For 12 crystals of space group Pmm2 that contain sulfur, we calculated band gaps with r2SCAN, using GPAW. The results are given in the following table. Only the mean atomic mass is not a calculated quantity here. It is fixed by the formula.

| crystal | band gap (eV) | mean atomic mass (u) |
|---|---|---|
| Pb2TeS | 0.8 | 143.5 |
| Pb8Se5S3 | 0.6 | 134.3 |
| Cd8Te6SeS | 0.9 | 111.0 |
| CdHgSeS | 0.4 | 106.0 |
| Cd4Te2SeS | 0.9 | 102.0 |
| Cd3HgSe2S2 | 0.7 | 95.0 |
| Ta2Nb2TeC2S | 0.0 | 91.4 |
| Cd4TeSeS2 | 0.9 | 90.0 |
| Zn3HgSe2S2 | 1.2 | 77.3 |
| InCuSeS | 0.2 | 72.3 |
| MgSnS2 | 0.2 | 51.8 |
| MgGeCS | 0.8 | 35.3 |

No clear connection between the mean atomic mass and the band gap can be seen in these data. Although Ta2Nb2TeC2S and Cd4TeSeS2 are very close in mean atomic mass, at 91.4 u and 90.0 u, their values of the band gap, 0.0 eV and 0.9 eV, are clearly apart. The largest band gap in the table belongs to Zn3HgSe2S2, at 1.2 eV, and the smallest to Ta2Nb2TeC2S, at 0.0 eV.